We calculated the density, elastic constant C12, volume per atom and Debye temperature for 9 crystals of space group I-4, using MACE-MPA-0 in MACE 0.3.16, and collected the results in the table that follows. Keep in mind that the calculations say nothing about whether each crystal can be made, and some of these exist only on paper.

```
crystal      density (g/cm³)  C12 (GPa)  volume per atom (Å³)  elastic Debye temperature (K)
Al2CuAgS4              3.627         57                 20.24                         306.38
Al4Sb2AsP              3.738         51                 25.40                         332.10
CdCuAgSiS4             4.314         57                 21.18                         259.05
ScZn2PN4               4.715        120                 11.57                         557.43
AlGa4As5               4.792         45                 23.58                         307.42
TiAlAgTe4              4.841         10                 33.97                         123.93
AlGa4N5                5.441         86                 11.47                         624.87
ZrHfSiGeSe8            6.035         46                 22.98                         192.31
ZrHfTiGeO8             6.580        159                 10.90                         331.82
```

On the whole, the higher the elastic constant C12, the smaller the volume per atom, as a rule rather than without fail. Compare Al4Sb2AsP with AlGa4As5. The elastic constant C12 is higher for Al4Sb2AsP (51 GPa against 45 GPa), but the volume per atom of Al4Sb2AsP is larger (25.40 Å³ against 23.58 Å³).